**Volume per atom, band gap and effective hole mass of crystals that contain arsenic**

For 13 crystals that contain arsenic, the volume per atom, band gap and effective hole mass were calculated with RPBE in GPAW and collected in the table below.

```
crystal,structure,volume per atom (Å³),band gap (eV),hole mass (mₑ)
LiZnAs,half-Heusler,18.4,0.5,0.1
Al2InSbAs2,I-4m2,28.3,0.5,0.1
Al3GaSb2As2,Fmm2,27.5,0.5,0.1
Ga2AsP,R3m,23.2,0.6,0.1
Li4Zn4As3P,P-43m,17.9,0.7,0.1
Li2Zn2AsP,P-4m2,17.4,0.9,0.2
AlGa2As2P,Imm2,23.5,1.0,0.2
Li4Zn4AsP3,P-43m,16.9,1.1,0.2
Al5GaAs3P3,Pmm2,22.8,1.4,0.3
Al2AsP,Ima2,22.7,1.4,0.3
Al2AsP,R3m,22.7,1.5,0.3
Al3As2P,P3m1,23.1,1.5,0.3
Al2AsP,F-43m,22.7,1.6,0.3
```

A larger effective hole mass mostly went together with a larger band gap. Taken separately, the 10 crystals that contain phosphorus averaged 1.2 eV in band gap, while the others averaged 0.5 eV. Some of these crystals exist only on paper, and calculations of this kind did not show whether all of them can be made.